For 12 crystals that contain strontium, the minimum direct gap and effective hole mass were determined by calculation. The method was GLLB-SC and the code was GPAW 26.7.0. All structures had been optimised with r2SCAN before the present calculations. The mean atomic mass listed in the table is obtained from the composition alone and not from the calculations.

```json
[
  {"crystal": "Sr2SnO4", "structure": "I4/mmm", "minimum direct gap (eV)": 5.84, "hole mass (mₑ)": 1.75, "mean atomic mass (u)": 51},
  {"crystal": "Sr3Hf2SnO9", "structure": "P4/mmm", "minimum direct gap (eV)": 5.78, "hole mass (mₑ)": 1.95, "mean atomic mass (u)": 59},
  {"crystal": "SrS", "structure": "rock salt", "minimum direct gap (eV)": 5.42, "hole mass (mₑ)": 0.67, "mean atomic mass (u)": 60},
  {"crystal": "SrSe", "structure": "rock salt", "minimum direct gap (eV)": 4.97, "hole mass (mₑ)": 0.54, "mean atomic mass (u)": 83},
  {"crystal": "SrCaS2", "structure": "P4/mmm", "minimum direct gap (eV)": 4.85, "hole mass (mₑ)": 0.64, "mean atomic mass (u)": 48},
  {"crystal": "SrCa2Te3", "structure": "P-3m1", "minimum direct gap (eV)": 4.11, "hole mass (mₑ)": 0.41, "mean atomic mass (u)": 92},
  {"crystal": "SrMgTe2", "structure": "R-3m", "minimum direct gap (eV)": 3.88, "hole mass (mₑ)": 0.38, "mean atomic mass (u)": 92},
  {"crystal": "SrCa2P2", "structure": "P-3m1", "minimum direct gap (eV)": 3.77, "hole mass (mₑ)": 0.82, "mean atomic mass (u)": 46},
  {"crystal": "SrTiAl2O6", "structure": "R32", "minimum direct gap (eV)": 3.51, "hole mass (mₑ)": 1.64, "mean atomic mass (u)": 29},
  {"crystal": "SrCaTe2", "structure": "P4/mmm", "minimum direct gap (eV)": 3.35, "hole mass (mₑ)": 0.41, "mean atomic mass (u)": 96},
  {"crystal": "SrAsH", "structure": "R3m", "minimum direct gap (eV)": 2.77, "hole mass (mₑ)": 0.34, "mean atomic mass (u)": 55},
  {"crystal": "SrSbH", "structure": "R3m", "minimum direct gap (eV)": 2.23, "hole mass (mₑ)": 0.28, "mean atomic mass (u)": 70}
]
```

The largest minimum direct gap in the table belongs to Sr2SnO4 (5.84 eV), and the smallest to SrSbH (2.23 eV). In broad terms, the effective hole mass tends to be larger where the minimum direct gap is larger. Comparing SrSe with SrTiAl2O6 illustrates a departure from the trend. With a minimum direct gap of 4.97 eV against 3.51 eV, SrSe might be expected to follow the pattern, yet its effective hole mass of 0.54 mₑ is smaller than the 1.64 mₑ found for SrTiAl2O6. Likewise, SrCaS2 exceeds SrCa2P2 in minimum direct gap, with a larger value of 4.85 eV against 3.77 eV, whilst its effective hole mass of 0.64 mₑ is smaller than the 0.82 mₑ obtained for SrCa2P2. Among the 3 crystals that contain oxygen, the mean minimum direct gap is 5.04 eV. The remaining crystals have a mean of 3.93 eV.